The table below lists the electron affinity, ionisation energy and minimum direct gap of 7 films that contain phosphorus, as calculated with PBE+D3(BJ) in VASP 6.6.1. The geometries were not relaxed in the present calculations. They had been relaxed earlier with r2SCAN.

<table>
<tr><th>crystal</th><th>crystal structure</th><th>film</th><th>electron affinity (eV)</th><th>ionisation energy (eV)</th><th>minimum direct gap (eV)</th></tr>
<tr><td>AlInSbP(11-20)</td><td>R3m</td><td>6.5 Å</td><td>4.62</td><td>5.1</td><td>0.566</td></tr>
<tr><td>In5Sb2P3(11-20)</td><td>R3m</td><td>4.3 Å</td><td>3.63</td><td>5.1</td><td>1.649</td></tr>
<tr><td>Al5SbAs3P(11-20)</td><td>R3m</td><td>6.1 Å</td><td>4.96</td><td>5.1</td><td>0.179</td></tr>
<tr><td>Cd2PI(11-20)</td><td>P3m1</td><td>8.7 Å</td><td>3.91</td><td>5.3</td><td>1.355</td></tr>
<tr><td>CuPN2(110)</td><td>I-42d</td><td>4.6 Å</td><td>4.07</td><td>5.5</td><td>1.419</td></tr>
<tr><td>Al5AsP4(100)</td><td>Imm2</td><td>5.8 Å</td><td>5.07</td><td>5.5</td><td>0.569</td></tr>
<tr><td>AlP(110)</td><td>zinc blende</td><td>17.4 Å</td><td>4.48</td><td>5.7</td><td>1.571</td></tr>
</table>

The largest electron affinity in the table belongs to Al5AsP4(100) (5.07 eV), the smallest to In5Sb2P3(11-20) (3.63 eV). The table shows a tendency for the minimum direct gap to decrease as the electron affinity increases, though not without exceptions. One departure from the trend concerns AlP(110) and Cd2PI(11-20). With an electron affinity of 4.48 eV, AlP(110) lies above Cd2PI(11-20) at 3.91 eV, but its minimum direct gap, 1.571 eV, is larger than that of Cd2PI(11-20), 1.355 eV. A distinction can be drawn between the 4 crystals that contain aluminium, with a mean electron affinity of 4.78 eV, and the rest, with 3.87 eV.